The table holds the volume per atom, density, band gap and formation energy of 8 crystals of space group Pm. All values are my own calculations with rev-vdW-DF2, run in Quantum ESPRESSO.

```
crystal        volume per atom (Å³)  density (g/cm³)  band gap (eV)  formation energy (eV/atom)
SnPb3Te2Se2                  31.936             7.50           0.27                     -0.4366
Mo4Te7S                      24.653             7.35           0.55                     -0.3286
ReMo3Te4S4                   21.293             7.23           0.00                     -0.4364
HfTiTe2Se2                   25.925             6.83           0.00                     -1.0041
Bi4Sb4Te5SeS6                28.749             6.45           0.46                     -0.3204
Bi4Sb4TeSe5S6                27.059             6.25           0.17                     -0.3570
Ge3SnAsS2Cl                  23.587             4.50           0.48                     -0.3064
ZnSnS2                       24.993             4.12           0.00                     -0.5663
```

I see the band gap and the formation energy rising together in most cases: a crystal with a larger band gap usually has a higher formation energy. SnPb3Te2Se2 does not fit this: its band gap is larger than that of ReMo3Te4S4 (0.27 eV against 0.00 eV), yet its formation energy is lower (-0.4366 eV/atom against -0.4364 eV/atom).